### Crystals of space group P3m1: basal-plane Drude plasma energy and volume per atom

The values of basal-plane Drude plasma energy and volume per atom shown here for 10 crystals of space group P3m1 were obtained from calculations with PBE+D3(BJ), run in VASP. The mean atomic mass depends only on the formula of a crystal and is therefore not part of the calculated results.

```json
[
  {"crystal": "NbMoSe3S", "mean atomic mass (u)": 76, "basal-plane Drude plasma energy (eV)": 2.40, "volume per atom (Å³)": 19.78},
  {"crystal": "PdTeSe", "mean atomic mass (u)": 104, "basal-plane Drude plasma energy (eV)": 5.69, "volume per atom (Å³)": 21.40},
  {"crystal": "Sn2TeSeS2", "mean atomic mass (u)": 85, "basal-plane Drude plasma energy (eV)": 2.92, "volume per atom (Å³)": 25.09},
  {"crystal": "NbWSeS3", "mean atomic mass (u)": 75, "basal-plane Drude plasma energy (eV)": 2.72, "volume per atom (Å³)": 18.59},
  {"crystal": "TaWSeS3", "mean atomic mass (u)": 90, "basal-plane Drude plasma energy (eV)": 2.71, "volume per atom (Å³)": 18.72},
  {"crystal": "ZrTeSe", "mean atomic mass (u)": 99, "basal-plane Drude plasma energy (eV)": 2.68, "volume per atom (Å³)": 26.46},
  {"crystal": "VWSeS3", "mean atomic mass (u)": 68, "basal-plane Drude plasma energy (eV)": 1.86, "volume per atom (Å³)": 17.49},
  {"crystal": "TaWTeSe3", "mean atomic mass (u)": 122, "basal-plane Drude plasma energy (eV)": 1.86, "volume per atom (Å³)": 21.68},
  {"crystal": "Hf2TeSe3", "mean atomic mass (u)": 120, "basal-plane Drude plasma energy (eV)": 2.28, "volume per atom (Å³)": 25.26},
  {"crystal": "HfTeS", "mean atomic mass (u)": 113, "basal-plane Drude plasma energy (eV)": 2.36, "volume per atom (Å³)": 25.12}
]
```

Knowing the mean atomic mass of a crystal in this set says little about its basal-plane Drude plasma energy. The series VWSeS3 1.86 eV, NbWSeS3 2.72 eV, TaWSeS3 2.71 eV differs in a single element, taken from successive rows of one group, and its basal-plane Drude plasma energy goes up at some steps and down at others.